The workflow computed density, formation energy and lattice parameter a for 14 crystals of space group P3m1 that contain carbon. It used LDA as the method and SIESTA 5.4.2 as the program. The results are collected in the following table.

| crystal | density (g/cm³) | formation energy (eV/atom) | a (Å) |
|---|---|---|---|
| Ge2Pb3C | 8.039 | 0.8351 | 4.1957 |
| SnPbCO | 7.847 | 0.0285 | 3.6366 |
| GeSn8C7 | 6.703 | 0.8341 | 3.6057 |
| Ga2CS | 4.878 | -0.1062 | 3.4456 |
| TaSbC2 | 8.063 | 0.7007 | 3.4154 |
| SiGe2Sn3C2 | 5.922 | 0.5444 | 3.4044 |
| SiSn3C2 | 6.139 | 0.5237 | 3.2760 |
| Ti3Ge2SnC2 | 5.327 | 0.2527 | 3.2599 |
| Nb3Ge2SnC2 | 6.826 | 0.4625 | 3.2576 |
| HfSi3C4 | 5.601 | -0.1253 | 3.1763 |
| SiGe2C3 | 5.019 | 0.2816 | 3.1678 |
| V4Ge3Sn2C3 | 6.013 | 0.6225 | 3.1386 |
| NbVC | 7.143 | -0.4871 | 2.9855 |
| TaVCN | 11.025 | -1.0091 | 2.8678 |

Of all crystals in the table, TaVCN has the highest density, with 11.025 g/cm³. Ga2CS has the lowest, with 4.878 g/cm³. Knowing the formation energy of a crystal in this table says little about its density. Averaged over the 3 crystals that contain vanadium, the density is 8.060 g/cm³. Averaged over the others, it is 6.397 g/cm³.